For 12 crystals that contain hafnium, the formation energy and mean nearest-neighbour distance were calculated with PBE, using VASP 6.6.1. The results are gathered in the table below. The column with the mean atomic mass is not calculated. Its values follow from the formula of each crystal.

| crystal | structure | mean atomic mass (u) | formation energy (eV/atom) | mean nearest-neighbour distance (Å) |
|---|---|---|---|---|
| Hf2S | P6_3/mmc | 129.7 | -1.030 | 2.6281 |
| KHf2BiO6 | Amm2 | 70.1 | -2.708 | 2.1460 |
| Hf2GeO6 | C222 | 58.4 | -2.753 | 1.8396 |
| HfGa4 | Im-3m | 91.5 | 0.123 | 2.7182 |
| HfVCN | R3m | 63.9 | -1.033 | 2.1588 |
| Hf3WO8 | Amm2 | 70.6 | -2.939 | 2.0646 |
| HfTi2NbO8 | C222 | 41.3 | -3.052 | 1.9931 |
| Hf2Ni3S2 | R-3m | 85.3 | -0.524 | 2.3695 |
| Zr2HfGeSe8 | P-42m | 88.8 | -0.880 | 2.5925 |
| HfTi2TaSi4 | Pmm2 | 70.9 | -0.418 | 2.6038 |
| CaHfTeO2 | I4mm | 75.6 | -2.587 | 2.3749 |
| Hf2SiGeTe8 | Pmmm | 123.2 | -0.201 | 2.7971 |

Of all the crystals listed, Hf2SiGeTe8 has the largest mean nearest-neighbour distance, at 2.7971 Å. The smallest mean nearest-neighbour distance belongs to Hf2GeO6, at 1.8396 Å. There is a tendency in the table for the mean atomic mass to be higher where the mean nearest-neighbour distance is larger. HfVCN and Hf3WO8 are one example that goes against this tendency. HfVCN has the larger mean nearest-neighbour distance (2.1588 Å against 2.0646 Å), but its mean atomic mass is lower: 63.9 u against 70.6 u. The mean nearest-neighbour distance is almost the same for Hf2S and Zr2HfGeSe8, at 2.6281 Å and 2.5925 Å. Their mean atomic masses, 129.7 u and 88.8 u, differ clearly.